## Current results on density, maximum zone-centre phonon frequency without LO shift and entropy at 298 K for crystals of three elements

I have now computed density, maximum zone-centre phonon frequency without LO shift and entropy at 298 K for 10 crystals of three elements with PET-OMAD-S, running UPET 0.3.1, and the results are collected in the following table.

```
crystal,density (g/cm³),"max. phonon at Γ, no LO shift (cm⁻¹)",entropy at 298 K (J/(K·mol of atoms))
InBO3 (R-3c),5.489,1212.26,15.96
ZrCdO3 (R-3),6.366,618.66,22.85
Li2AlPt (F-43m),7.287,441.08,24.97
TaNbMo2 (P4/mmm),11.864,243.85,31.97
MgCd2S3 (P3m1),3.983,351.40,33.32
In3SbP2 (I-4m2),5.180,297.76,36.78
KSnP (P6_3mc),3.638,302.30,38.09
NaBiSe2 (R-3m),6.131,164.45,43.83
ZnCdTe2 (R3m),5.785,177.80,43.86
BaAgAs (P-6m2),6.543,169.58,45.45
```

- The entropy at 298 K ranges from 15.96 J/(K·mol of atoms) for InBO3 to 45.45 J/(K·mol of atoms) for BaAgAs.
- On the whole, a lower maximum zone-centre phonon frequency without LO shift is mostly found in the crystals whose entropy at 298 K is higher.
- The trend does not hold for KSnP and TaNbMo2. Although the entropy at 298 K of KSnP is higher (38.09 J/(K·mol of atoms) compared with 31.97 J/(K·mol of atoms)), its maximum zone-centre phonon frequency without LO shift of 302.30 cm⁻¹ is higher than the 243.85 cm⁻¹ of TaNbMo2.